The table below lists the minimum direct gaps of 11 crystals of two elements, calculated with PBE+D3 in PySCF 2.15.1. The crystal structures used in these calculations had previously been relaxed with PBEsol. The column with the mean atomic mass is derived from the formula and not from any calculation.

| crystal | minimum direct gap (eV) | mean atomic mass (u) |
|---|---|---|
| Sn3N4 (I-43d) | 0.54 | 58.9 |
| SnO2 (rutile) | 0.79 | 50.2 |
| CdS (wurtzite) | 1.19 | 72.2 |
| GeO2 (rutile) | 1.48 | 34.9 |
| BaS (rock salt) | 2.33 | 84.7 |
| BaH2 (P6_3/mmc) | 2.78 | 46.4 |
| KC (Immm) | 3.14 | 25.6 |
| BaH2 (Pnma) | 3.44 | 46.4 |
| RbBr (CsCl type) | 4.33 | 82.7 |
| Si3N4 (P6_3/m) | 4.46 | 20.0 |
| LiI (rock salt) | 4.49 | 66.9 |

Of all entries, LiI shows the largest minimum direct gap and Sn3N4 the smallest, with values of 4.49 eV and 0.54 eV. Within this set, the mean atomic mass does not follow the minimum direct gap in any clear way. Si3N4 and LiI have nearly the same minimum direct gap, 4.46 eV and 4.49 eV, but clearly different values of mean atomic mass, 20.0 u and 66.9 u.